Computed mean nearest-neighbour distance and density for a set of crystals that contain tantalum

For 11 crystals that contain tantalum, the mean nearest-neighbour distance and density were calculated with PET-OMat-S using UPET, and the results are collected in the following table. The mean atomic mass given in the table is not a calculated result but follows directly from the chemical formula.

```
crystal	structure	mean atomic mass (u)	mean nearest-neighbour distance (Å)	density (g/cm³)
ScTa2GaO8	Imm2	50	1.986	7.15
LaTiTaO6	P312	52	2.036	6.21
Ta3W2MoN6	P3	91	2.062	13.45
Ta2NbC3	C2/m	82	2.225	12.02
TaNb3B4	Pm-3m	63	2.309	8.48
TiTaAl4Co6	Pmm2	58	2.519	7.66
Ta2PtWSiGe3	Pm	123	2.553	12.65
TaSiGe	Fdd2	94	2.604	9.99
TaGe	P2_13	127	2.605	12.36
TaMo4	R-3m	113	2.740	11.57
TaW2	P-3m1	183	2.781	18.13
```

The mean atomic mass and the mean nearest-neighbour distance broadly rise together. Where the mean atomic mass is higher, the mean nearest-neighbour distance is usually larger too. The trend does not hold for every pair. For Ta3W2MoN6 the mean atomic mass is 91 u, higher than the 58 u of TiTaAl4Co6, but the mean nearest-neighbour distance of Ta3W2MoN6 is 2.062 Å, which is smaller than the 2.519 Å found for TiTaAl4Co6. The two ends of the range in mean nearest-neighbour distance are marked by TaW2, with 2.781 Å, and by ScTa2GaO8, with 1.986 Å.